Here are 6 crystals of space group P1. For each I give the lattice parameter c, lattice parameter b and band gap as I calculated them at the optB88-vdW level with CP2K 2026.2.

| crystal | c (Å) | b (Å) | band gap (eV) |
|---|---|---|---|
| Mg3ZnSi4N8 | 6.46 | 5.29 | 3.6 |
| ZrHfBr3Cl5 | 7.56 | 6.46 | 2.9 |
| ZrHfBr7Cl | 7.78 | 6.60 | 2.7 |
| Y2Al2GaInN6 | 5.97 | 5.96 | 2.3 |
| Ga5SbAsP3 | 7.00 | 6.99 | 0.5 |
| TaNbW2S8 | 6.55 | 6.54 | 0.0 |

Of all the crystals here, Ga5SbAsP3 has the largest lattice parameter b, 6.99 Å, and Mg3ZnSi4N8 the smallest lattice parameter b, 5.29 Å. I see a general trend: a larger lattice parameter b usually comes with a larger lattice parameter c. I'd point out Y2Al2GaInN6 and Mg3ZnSi4N8 as a counterexample. Y2Al2GaInN6 has a lattice parameter b of 5.96 Å and Mg3ZnSi4N8 one of 5.29 Å, while their lattice parameters c are 5.97 Å and 6.46 Å, so the lattice parameter c of Y2Al2GaInN6 is smaller.